The table lists density and lattice parameter a for 15 crystals with the bcc structure. We compute every value with r2SCAN, running VASP.

| crystal | density (g/cm³) | a (Å) |
|---|---|---|
| Cs | 1.8 | 6.225 |
| Sr | 2.6 | 4.812 |
| La | 6.0 | 4.257 |
| Y | 4.4 | 4.069 |
| Yb | 8.6 | 4.062 |
| Te | 7.4 | 3.854 |
| Ce | 8.7 | 3.763 |
| Mg | 1.8 | 3.554 |
| Hf | 13.4 | 3.534 |
| Au | 18.5 | 3.277 |
| Ag | 10.3 | 3.268 |
| Al | 2.8 | 3.184 |
| Pd | 11.7 | 3.114 |
| Os | 21.7 | 3.075 |
| Ru | 12.0 | 3.036 |

When the density goes up, the lattice parameter a mostly goes down. One exception shows up with Ce and Al: Ce has the higher density (8.7 g/cm³ against 2.8 g/cm³), and still its lattice parameter a is larger, 3.763 Å against 3.184 Å.